Crystals of three elements: calculated mean nearest-neighbour distance and formation energy

Table 1 gives calculated values of mean nearest-neighbour distance and formation energy for 10 crystals of three elements. The calculations used LDA and were run in CP2K. The mean atomic mass is included for reference. It is obtained from the formula rather than computed.

| crystal | structure | mean nearest-neighbour distance (Å) | mean atomic mass (u) | formation energy (eV/atom) |
|---|---|---|---|---|
| InAlSb2 | P3m1 | 2.6829 | 96 | -0.1278 |
| LaCuAs2 | P4/nmm | 2.6860 | 88 | -0.8987 |
| Si3Ge5Pb2 | Imm2 | 2.4281 | 86 | 0.1363 |
| AlSb2As3 | P3m1 | 2.5621 | 83 | 0.0447 |
| ScInN2 | C2/m | 2.2274 | 47 | -1.1793 |
| Ti3P2N2 | P2_1/m | 2.0149 | 33 | -1.1807 |
| Mg3ZnS4 | P-43m | 2.3663 | 33 | -1.2929 |
| GaIn3H12 | R-3m | 1.8286 | 27 | 0.1535 |
| CrPO4 | Cmcm | 1.5968 | 24 | -2.3596 |
| AlB2N3 | P6_3/mcm | 1.5059 | 15 | -1.3147 |

- In most cases, a larger mean nearest-neighbour distance goes with a higher mean atomic mass.
- LaCuAs2 runs against this tendency when compared with InAlSb2. Its mean nearest-neighbour distance is larger, with 2.6860 Å as opposed to 2.6829 Å. Its mean atomic mass, however, is lower, with 88 u as opposed to 96 u.
- Of the crystals listed, LaCuAs2 has the largest mean nearest-neighbour distance, at 2.6860 Å. The smallest mean nearest-neighbour distance belongs to AlB2N3, at 1.5059 Å.